The following table holds calculated values of the refractive indices at 589 nm with excitons for 8 crystals that contain magnesium. The calculations were done with G0W0+BSE in VASP. All structures used here had first been relaxed with PBEsol. The mean atomic mass is not a result of the calculations but follows directly from the formula.

| crystal | structure | mean atomic mass (u) | refractive index at 589 nm, with excitons |
|---|---|---|---|
| MgZnS2 | P-4m2 | 38 | 2.261 |
| Mg2GeO4 | spinel | 26 | 1.720 |
| MgAlGaO4 | Imma | 26 | 1.797 |
| Ca2MgO3 | Immm | 25 | 1.868 |
| Ca2MgSe3 | Immm | 57 | 2.422 |
| MgS | wurtzite | 28 | 2.097 |
| MgZnAl2Ga2O8 | Imm2 | 29 | 1.839 |
| MgO | rock salt | 20 | 1.737 |

Of all crystals listed, Ca2MgSe3 has the highest refractive index at 589 nm with excitons, at 2.422, and Mg2GeO4 the lowest, at 1.720. The mean atomic mass and the refractive index at 589 nm with excitons broadly rise together: the crystals with a higher mean atomic mass mostly have a higher refractive index at 589 nm with excitons. Against this tendency, Mg2GeO4 has a higher mean atomic mass than Ca2MgO3 (26 u against 25 u) and still a lower refractive index at 589 nm with excitons (1.720 against 1.868). Averaged over the 5 crystals that contain oxygen, the refractive index at 589 nm with excitons comes to 1.792. The other crystals give a mean of 2.260.